## Young's modulus, bulk modulus and Debye temperature of crystals of space group P3m1

We calculated the Young's modulus, bulk modulus and Debye temperature of 14 crystals of space group P3m1 with SevenNet-0 in SevenNet, and the results are listed below.

| crystal | Young's modulus (GPa) | bulk modulus (GPa) | elastic Debye temperature (K) |
|---|---|---|---|
| Al2CuPt | 60.90 | 118.8 | 216.2 |
| In3SbAs2 | 36.18 | 39.2 | 167.3 |
| Zn6TeSeS4 | 61.67 | 62.6 | 268.4 |
| MgHg7O8 | 33.95 | 82.6 | 147.9 |
| LiGa2AgO4 | 63.75 | 90.2 | 303.5 |
| GaIn2As3 | 52.24 | 46.3 | 214.6 |
| Mg4Zn3NiO8 | 103.79 | 116.2 | 446.2 |
| InBPN | 81.41 | 95.6 | 338.6 |
| AlInCo2Cu2 | 112.17 | 131.6 | 322.7 |
| Zn2Cd2TeSe3 | 38.52 | 45.0 | 180.2 |
| In4As3P | 48.45 | 43.8 | 205.3 |
| TiNbC | 177.64 | 169.3 | 459.4 |
| Mg4SiGeO8 | 141.79 | 106.4 | 593.2 |
| HfWN | 206.92 | 252.6 | 312.9 |

The Young's modulus and the Debye temperature mostly go up together in this table: a higher Young's modulus usually comes with a higher Debye temperature. Not every crystal fits, though. HfWN has a higher Young's modulus than Mg4Zn3NiO8 (206.92 GPa against 103.79 GPa), yet a lower Debye temperature (312.9 K against 446.2 K). Of all the crystals in the table, Mg4SiGeO8 has the highest Debye temperature at 593.2 K, while MgHg7O8 has the lowest Debye temperature at 147.9 K.